For 16 crystals that contain zinc, PBE calculations in the unnamed plane-wave code yield the elastic constant C33, band gap and longitudinal speed of sound shown in the table.

| crystal | structure | C33 (GPa) | band gap (eV) | longitudinal speed of sound (km/s) |
|---|---|---|---|---|
| MgZn4S5 | R3m | 123.29 | 2.15 | 5.4 |
| HfZn2SnO6 | R3 | 180.66 | 2.51 | 5.5 |
| Zn2TeSe | R3m | 93.34 | 0.48 | 3.9 |
| ZnAlInSe4 | I-4 | 51.22 | 1.48 | 3.6 |
| HfZnFe2O6 | R3 | 223.13 | 0.82 | 5.8 |
| ZnCdO2 | P3m1 | 180.11 | 0.00 | 4.8 |
| Zn2Hg2SeS3 | P3m1 | 108.59 | 0.00 | 3.7 |
| MgZnSiGeO6 | R3 | 273.58 | 3.40 | 7.6 |
| ZnAl2Se4 | I-4 | 60.80 | 2.15 | 4.1 |
| ZnHgO2 | P3m1 | 207.72 | 0.00 | 3.8 |
| ZnAlGaSe4 | I-4 | 60.93 | 1.84 | 3.9 |
| Zn3Hg3TeSe3S2 | P31m | 92.60 | 0.00 | 3.4 |
| Zn6Te2SeS3 | P31m | 112.20 | 0.67 | 4.3 |
| ZnSiP2 | I-42d | 133.06 | 1.35 | 6.8 |
| ZnCdSn2O6 | R3 | 157.65 | 1.12 | 5.1 |
| ZnIn2Se4 | I-4 | 44.25 | 0.98 | 3.2 |

A higher elastic constant C33 usually goes with a higher longitudinal speed of sound in this set. ZnHgO2 and MgZn4S5 go the other way. ZnHgO2 has the higher elastic constant C33, 207.72 GPa against 123.29 GPa, and still its longitudinal speed of sound is lower, 3.8 km/s against 5.4 km/s. Zn2Hg2SeS3 also breaks the pattern. It has the higher elastic constant C33 (108.59 GPa against 60.80 GPa for ZnAl2Se4), yet its longitudinal speed of sound is lower (3.7 km/s against 4.1 km/s). MgZnSiGeO6 tops the table in elastic constant C33 with 273.58 GPa. ZnIn2Se4 sits at the bottom with 44.25 GPa.